The table below lists the maximum atomic spin moment and gap between filled and empty levels of 6 point defects in crystals that contain lanthanum, which I calculated with LDA in VASP 6.6.1. Structure relaxation was done earlier, with r2SCAN.

```
crystal    crystal structure                      defect  max. spin moment of an atom (μB)  gap between filled and empty levels (eV)
LaGaO3                  R-3c  Pb-doped, cell of 40 atoms                              0.23                                       0.0
La2MgCoO6                R-3  Ir-doped, cell of 40 atoms                              1.09                                       0.0
LaTaO4                Cmc2_1  Ba-doped, cell of 24 atoms                              0.33                                       0.1
La2MgGeO6                R-3  Bi-doped, cell of 70 atoms                              0.21                                       0.2
LaAlO3                  Cmcm  Ge-doped, cell of 30 atoms                              0.26                                       0.3
LaNbO4                I4_1/a  Re-doped, cell of 48 atoms                              1.31                                       0.3
```

There is no clear tendency linking gap between filled and empty levels and maximum atomic spin moment among these entries.